# Computed volume per atom and formation energy for crystals of four elements

The table below lists the volume per atom and formation energy of 6 crystals of four elements, as calculated with PBE in the unnamed code. Unlike the other columns, the mean atomic mass was not calculated but derived from the formula.

```json
[
  {"crystal": "Cu2GeSnO4", "structure": "P-3m1", "volume per atom (Å³)": 14.4, "formation energy (eV/atom)": -0.8000, "mean atomic mass (u)": 47.8},
  {"crystal": "CdNi3Ge4O8", "structure": "Pm", "volume per atom (Å³)": 14.3, "formation energy (eV/atom)": -0.7787, "mean atomic mass (u)": 44.2},
  {"crystal": "CuHgPb2O4", "structure": "P4/mmm", "volume per atom (Å³)": 17.2, "formation energy (eV/atom)": -0.6962, "mean atomic mass (u)": 92.8},
  {"crystal": "LiNbH3O", "structure": "P-1", "volume per atom (Å³)": 10.4, "formation energy (eV/atom)": -0.6240, "mean atomic mass (u)": 19.8},
  {"crystal": "Ga2In2Sb3As", "structure": "R3m", "volume per atom (Å³)": 31.7, "formation energy (eV/atom)": -0.1260, "mean atomic mass (u)": 101.2},
  {"crystal": "PtSi2SnC2", "structure": "Imm2", "volume per atom (Å³)": 14.4, "formation energy (eV/atom)": -0.0410, "mean atomic mass (u)": 65.7}
]
```

Among all entries, the volume per atom is largest for Ga2In2Sb3As, with 31.7 Å³, and smallest for LiNbH3O, with 10.4 Å³. A higher mean atomic mass is, for the most part, accompanied by a larger volume per atom. With PBE, calculated volumes tend to be slightly larger than measured values. The densities are correspondingly slightly too low.